Using VASP, the maximum atomic spin moment and density of states near the Fermi level were calculated at the SCAN level for 18 crystals that contain iron, and the values are summarised in the following table. Prior to these calculations, all structures were relaxed with r2SCAN.

| crystal | max. spin moment of an atom (μB) | DOS within 0.2 eV of the Fermi level (states/eV per atom) |
|---|---|---|
| ZnFeCo2 (Heusler) | 2.838 | 0.927 |
| Fe3Co2Ni (P4/mmm) | 3.043 | 0.850 |
| InFeCo2 (Heusler) | 3.000 | 0.762 |
| MnFeSb (P-62m) | 3.680 | 0.675 |
| MnFeBi (P-62m) | 3.912 | 0.668 |
| LiFeSb (P4/nmm) | 2.856 | 0.478 |
| FeCoPdPt (Pmmm) | 3.375 | 0.448 |
| GaFeCo2 (Heusler) | 2.895 | 0.366 |
| Al2FeRuO6 (C2/m) | 3.773 | 0.351 |
| FeRuBi2O6 (C2/m) | 4.028 | 0.303 |
| MnFeAs (P-62m) | 3.515 | 0.301 |
| MnFeP (P-62m) | 3.248 | 0.290 |
| Sc2FeRuO6 (C2/m) | 3.826 | 0.246 |
| FeCo2Pb (Heusler) | 3.144 | 0.180 |
| Ba2NbFeO6 (P4/mmm) | 4.003 | 0.150 |
| Sr2TaFeO6 (P4/mmm) | 3.999 | 0.145 |
| NbFePb2O6 (P4/mmm) | 4.083 | 0.117 |
| LaAl2FeO6 (P4/mmm) | 3.961 | 0.095 |

Crystals with a higher density of states near the Fermi level generally have a smaller maximum atomic spin moment. MnFeBi and FeCo2Pb depart from this pattern: with 0.668 states/eV per atom against 0.180 states/eV per atom, MnFeBi has the higher density of states near the Fermi level, yet its maximum atomic spin moment of 3.912 μB is larger than the 3.144 μB found for FeCo2Pb. The series MnFeP 0.290 states/eV per atom, MnFeAs 0.301 states/eV per atom, MnFeSb 0.675 states/eV per atom, MnFeBi 0.668 states/eV per atom differs only in one element, taken successively down a group, but the density of states near the Fermi level shows no monotonic trend along it. At 0.927 states/eV per atom, the density of states near the Fermi level of ZnFeCo2 is the highest in the set. The lowest value, 0.095 states/eV per atom, belongs to LaAl2FeO6. Separating the table into the 7 crystals that contain oxygen and the others gives mean densities of states near the Fermi level of 0.201 states/eV per atom and 0.540 states/eV per atom respectively.